Crystals of space group Pmmn: minimum optical phonon frequency, longitudinal speed of sound, formation energy and mean nearest-neighbour distance

Calculations with the unnamed plane-wave code at the PBEsol level have now been completed for 12 crystals of space group Pmmn, and the table gives their minimum optical phonon frequency, longitudinal speed of sound, formation energy and mean nearest-neighbour distance.

```
crystal  min. optical phonon at Γ (cm⁻¹)  longitudinal speed of sound (km/s)  formation energy (eV/atom)  mean nearest-neighbour distance (Å)
V2O5                                63.0                               5.373                     -2.3239                                1.688
Ag2SiO3                             36.1                               4.929                     -1.3057                                1.830
KV2O5                               76.4                               5.065                     -2.4175                                1.852
Nb2O5                               37.4                               7.208                     -2.7004                                1.860
RbV2O5                              60.9                               4.663                     -2.4103                                1.870
Ag2GeO3                             37.3                               4.470                     -0.7912                                1.911
Ta2O5                               23.2                               6.219                     -2.8773                                1.914
ScInN2                             113.1                               7.257                     -0.9122                                2.237
NiPtGe                              58.5                               4.514                     -0.3055                                2.367
Nb2Se5                              15.1                               2.731                     -0.3879                                2.392
CuIr                               100.3                               4.773                      0.1251                                2.577
CuAg                                74.2                               4.267                      0.1253                                2.638
```

At 7.257 km/s, the longitudinal speed of sound of ScInN2 is the highest in the set, while Nb2Se5 comes lowest with 2.731 km/s. In general, the longitudinal speed of sound is lower where the formation energy is higher, with some exceptions. For ScInN2 and KV2O5, things go the other way: ScInN2 leads in formation energy with -0.9122 eV/atom against -2.4175 eV/atom, but its longitudinal speed of sound is higher, at 7.257 km/s compared with 5.065 km/s. Going down the group in V2O5 5.373 km/s, Nb2O5 7.208 km/s, Ta2O5 6.219 km/s, the longitudinal speed of sound does not change in one direction only.